Calculated band gap and bulk modulus of crystals that contain germanium

The values in the table below are the band gap and bulk modulus of 13 crystals that contain germanium, calculated with r2SCAN using the unnamed code.

| crystal | structure | band gap (eV) | bulk modulus (GPa) |
|---|---|---|---|
| LaIrGe | I4_1md | 0.00 | 114.92 |
| Si7Ge8Sn | F-43m | 0.66 | 79.18 |
| GeSn2Te3Se | Cm | 0.00 | 35.66 |
| NiSiGe | P4/nmm | 0.00 | 140.44 |
| W2Si3Ge | Amm2 | 0.00 | 222.24 |
| Ta3Ge | Pm-3n | 0.00 | 200.67 |
| SiGeSn2O8 | Cmm2 | 2.34 | 234.90 |
| Si6Ge2Sn3C | P3 | 0.18 | 82.32 |
| Ge3As4 | P-43m | 0.39 | 55.46 |
| GeSnO2 | P4mm | 0.98 | 42.16 |
| TiGeO4 | Pmmm | 1.90 | 238.98 |
| HfZn2Ge | P4/mmm | 0.00 | 115.02 |
| GeSn | P2_1 | 0.29 | 47.11 |

The highest bulk modulus belongs to TiGeO4 and the lowest bulk modulus belongs to GeSn2Te3Se, with values of 238.98 GPa and 35.66 GPa. Between the band gap and the bulk modulus I can see no clear relation in this table. The 6 crystals that contain tin have a mean bulk modulus of 86.89 GPa, while the others average 155.39 GPa.